Calculated effective electron mass, electronic permittivity and birefringence of crystals that contain calcium

The calculations covered 9 crystals that contain calcium. They were done in the unnamed code with r2SCAN. The table records the effective electron mass, electronic permittivity and birefringence for each.

```
crystal,electron mass (mₑ),electronic relative permittivity,"birefringence, extraordinary less ordinary index"
CaF2 (fluorite),0.56,2.191,0.00
Ca2SiGeN4 (I-4),0.36,4.910,-0.05
CaMgAlAgS4 (I-4),0.28,4.367,-0.09
BaCa3Cl4F4 (I4mm),0.64,2.866,-0.03
CaLa2S4 (I-42d),0.68,6.635,0.01
CaO (rock salt),0.57,3.521,0.00
Sr3CaO4 (Pm-3m),0.54,3.526,0.00
CaS (rock salt),0.42,4.588,0.00
CsCaBr3 (P6_3/mmc),0.71,2.775,0.02
```

- Birefringence and effective electron mass tended to rise together. A higher birefringence usually came with a larger effective electron mass.
- Sr3CaO4 went against this. Its birefringence was higher than that of BaCa3Cl4F4 (0.00 against -0.03). Yet its effective electron mass was smaller: 0.54 mₑ against 0.64 mₑ.
- The highest birefringence belonged to CsCaBr3. It came to 0.02. The lowest belonged to CaMgAlAgS4, at -0.09.

Whether each crystal can be made was not settled by these calculations. Some are paper crystals only.